We calculated the band gap and electron affinity of 21 films that contain hydrogen with PBEsol, using GPAW, and the results are given below.

| crystal | crystal structure | film | band gap (eV) | electron affinity (eV) |
|---|---|---|---|---|
| Sr2MgH6(10-10) | P-3m1 | 4.7 Å | 1.185 | 1.266 |
| Ca3H2I4(100) | I4/mmm | 13.4 Å | 2.356 | 3.646 |
| LiH(110) | rock salt | 18.3 Å | 2.687 | 1.542 |
| CsRbH2(11-20) | R-3m | 10.7 Å | 1.902 | 1.062 |
| SrH2(001) | – | 14 Å, H at the surface | 2.881 | 1.304 |
| NaLi2H3(10-10) | P-3m1 | 13.1 Å | 2.747 | 1.309 |
| Na2PtH6(110) | Fm-3m | 7.7 Å | 3.580 | 2.538 |
| NaHO(010) | P2_1/m | 5.1 Å | 2.525 | 1.703 |
| Rb2CaH4(001) | I4/mmm | 14.6 Å | 3.022 | 1.007 |
| CuH(11-20) | wurtzite | 8.5 Å | 0.741 | 3.821 |
| Sr4H7F(001) | – | 14 Å, F at the surface | 2.988 | 1.125 |
| Ca2OsH6(111) | Fm-3m | 16.5 Å | 2.663 | 1.238 |
| SrHBr(100) | P4/nmm | 12.5 Å | 3.606 | 1.451 |
| NaBH4(001) | P4_2/nmc | 11.6 Å | 5.777 | 0.917 |
| Mg3H2Cl4(100) | I4/mmm | 7.3 Å | 4.402 | 2.955 |
| Sr2Ca2H7F(010) | – | 14 Å, F at the surface | 2.740 | 1.058 |
| Si3GeH(010) | – | 13 Å, H-capped, H at the surface | 0.502 | 3.899 |
| Mg2OsH6(111) | Fm-3m | 15.3 Å | 3.235 | 1.991 |
| AgHF2(11-20) | R-3m | 9.3 Å | 1.704 | 4.108 |
| CaH2(010) | Pnma | 3.5 Å | 3.204 | 1.871 |
| NaAsHF5(001) | – | 8 Å, H at the surface | 5.557 | 2.574 |

At the top of the range in electron affinity stood AgHF2(11-20) with 4.108 eV, and at the bottom NaBH4(001) with 0.917 eV. Across the table, the electron affinity gave no clear indication of the band gap. Taken as a group, the 5 crystals that contain strontium averaged 1.241 eV in electron affinity, the remaining ones 2.261 eV.